### Calculated lattice parameter a, basal-plane product of resistivity and mean free path and density of states near the Fermi level of crystals of space group I4/mmm that contain gold

I've put the lattice parameter a, basal-plane product of resistivity and mean free path and density of states near the Fermi level of 6 crystals of space group I4/mmm that contain gold into the table below. The figures come from PBEsol calculations run in GPAW. I worked out the mean atomic mass from each formula, so it isn't a product of the calculations.

| crystal | a (Å) | basal-plane product of resistivity and mean free path (×10⁻¹⁶ Ω m²) | DOS within 0.2 eV of the Fermi level (states/eV per atom) | mean atomic mass (u) |
|---|---|---|---|---|
| LuAu2 | 3.6256 | 16.07 | 0.315 | 190 |
| Hf2Au | 3.2142 | 18.93 | 0.358 | 185 |
| Au2Sn | 3.7110 | 10.25 | 0.284 | 171 |
| InAu2 | 3.6471 | 8.59 | 0.327 | 170 |
| Au2Pd | 3.3783 | 11.80 | 0.304 | 167 |
| ScAu2 | 3.5130 | 15.77 | 0.351 | 146 |

Hf2Au has the largest basal-plane product of resistivity and mean free path in the table, at 18.93 ×10⁻¹⁶ Ω m², and InAu2 the smallest, at 8.59 ×10⁻¹⁶ Ω m². On the whole, crystals with a larger basal-plane product of resistivity and mean free path have a smaller lattice parameter a, though not without exceptions. LuAu2 goes against this: its basal-plane product of resistivity and mean free path is larger than that of Au2Pd (16.07 ×10⁻¹⁶ Ω m² against 11.80 ×10⁻¹⁶ Ω m²), yet its lattice parameter a is larger (3.6256 Å against 3.3783 Å).